For each of 7 films that contain molybdenum, the following table gives the density of states near the Fermi level and work function as calculated with BLYP in SIESTA. For every crystal, the structure entering these calculations had first been relaxed with PBEsol.

```
crystal        crystal structure    film  DOS within 0.2 eV of the Fermi level (states/eV per atom)  work function (eV)
Ta2WMoN4(010)                 Cm   7.6 Å                                                        0.4                 3.4
MoN(10-10)              P6_3/mmc   4.9 Å                                                        0.5                 4.0
HfMoN2(11-20)              P-6m2   4.5 Å                                                        0.6                 3.0
NiMoSi(110)         half-Heusler   5.9 Å                                                        0.8                 4.1
W2Mo(001)                 I4/mmm  14.2 Å                                                        0.8                 3.2
Ta3Mo2(010)                 Fmmm   6.9 Å                                                        1.1                 4.0
RuMo(11-20)              WC type   5.5 Å                                                        1.2                 3.6
```

Here the work function and the density of states near the Fermi level appear to be largely unrelated.